# Computed minimum direct gap and ionisation energy of films that contain nitrogen

For 7 films that contain nitrogen, the minimum direct gap and ionisation energy were obtained from PBE calculations carried out in GPAW 26.7.0, and the results are compiled below. The crystal structures were not relaxed in these calculations but taken from a prior relaxation with PBEsol.

```
crystal	crystal structure	film	minimum direct gap (eV)	ionisation energy (eV)
ScInN2(11-20)	P3m1	5.3 Å	1.2	4.442
Ga2BN3(10-10)	–	8 Å, B at the surface	2.1	5.986
AlGaAsN(11-20)	P3m1	7.0 Å	0.9	4.867
B2PN(11-20)	R3m	7.2 Å	0.8	4.826
AlInSbN(11-20)	P3m1	3.9 Å	1.6	4.910
Li4PC2N3(110)	Amm2	8.0 Å	3.1	4.888
BN(10-10)	wurtzite	6.6 Å	4.6	5.733
```

With 5.986 eV, the ionisation energy of Ga2BN3(10-10) is the highest in the set. The lowest ionisation energy, 4.442 eV, is calculated for ScInN2(11-20). A broad positive correlation between minimum direct gap and ionisation energy is observed, with a larger minimum direct gap mostly going together with a higher ionisation energy. An exception is provided by ScInN2(11-20) and AlGaAsN(11-20): ScInN2(11-20) has the larger minimum direct gap (1.2 eV against 0.9 eV), yet its ionisation energy is lower (4.442 eV against 4.867 eV). For the 3 crystals that contain boron, the ionisation energy averages 5.515 eV, against 4.777 eV for all other entries.